### Crystals that contain silver: formation energy, minimum direct gap and mean nearest-neighbour distance

The table lists formation energy, minimum direct gap and mean nearest-neighbour distance for 10 crystals that contain silver, calculated with r2SCAN+D3(BJ)-ATM in the unnamed code. Mean atomic masses are taken from the formulas, not from the calculations.

```
crystal     structure  formation energy (eV/atom)  minimum direct gap (eV)  mean nearest-neighbour distance (Å)  mean atomic mass (u)
LiAg3O2          R-3m                      −0.578                     1.18                                 1.91                 60.42
GaInAg2O4        C2/m                      −1.320                     1.30                                 2.04                 58.03
AlGaAg2O4        R-3m                      −1.813                     2.75                                 1.99                 47.06
ZnAg2SnS4       I-42m                      −0.530                     0.69                                 2.40                 66.01
AgInTe2         I-42d                      −0.347                     0.58                                 2.79                119.47
In2Ag2SeS3         C2                      −0.594                     0.74                                 2.50                 77.57
CuAg3O2          R-3m                      −0.236                     0.34                                 1.94                 69.86
GaAgSe2         I-42d                      −0.528                     0.88                                 2.47                 83.88
LiAgO          I4/mmm                      −1.137                     2.10                                 1.96                 43.60
AgSbS            Pnma                      −0.154                     0.34                                 2.46                 87.23
```

The mean nearest-neighbour distance is largest for AgInTe2, at 2.79 Å, and smallest for LiAg3O2, at 1.91 Å. In most cases, the mean nearest-neighbour distance increases as the mean atomic mass does. The trend does not hold for CuAg3O2 and GaInAg2O4. With 69.86 u against 58.03 u, the mean atomic mass of CuAg3O2 is higher, while its mean nearest-neighbour distance, 1.94 Å against 2.04 Å, is smaller. Likewise, LiAg3O2 combines a higher mean atomic mass than AlGaAg2O4 (60.42 u versus 47.06 u) with a smaller mean nearest-neighbour distance (1.91 Å versus 1.99 Å).